The densities of states near the Fermi level were calculated for 10 crystals that contain nitrogen. The method is SCAN. The program is VASP 6.6.1. Relaxation of the structures was done earlier, with PBEsol. The mean atomic mass is not a calculated result. It follows from the formula.

| crystal | mean atomic mass (u) | DOS within 0.2 eV of the Fermi level (states/eV per atom) |
|---|---|---|
| CdGeN2 (P3m1) | 53.3 | 0.1 |
| In2PN (R3m) | 68.7 | 0.1 |
| B5Sb2N3 (R3m) | 34.0 | 0.2 |
| HfTa3N4 (P-6m2) | 97.2 | 0.2 |
| ZrHf2CN2 (I4mm) | 81.4 | 0.2 |
| ZrHfCrN3 (P3m1) | 60.6 | 0.3 |
| Zr3NbN4 (Pm-3m) | 52.8 | 0.4 |
| Ti3MoN4 (Cmmm) | 36.9 | 0.4 |
| Ta2VCN2 (P3m1) | 75.5 | 0.5 |
| RuWN2 (P3m1) | 78.2 | 0.6 |

In this table, the mean atomic mass does not follow the density of states near the Fermi level in any clear way.

Calculations like these cannot tell whether every crystal here can be made. Some are known only on paper.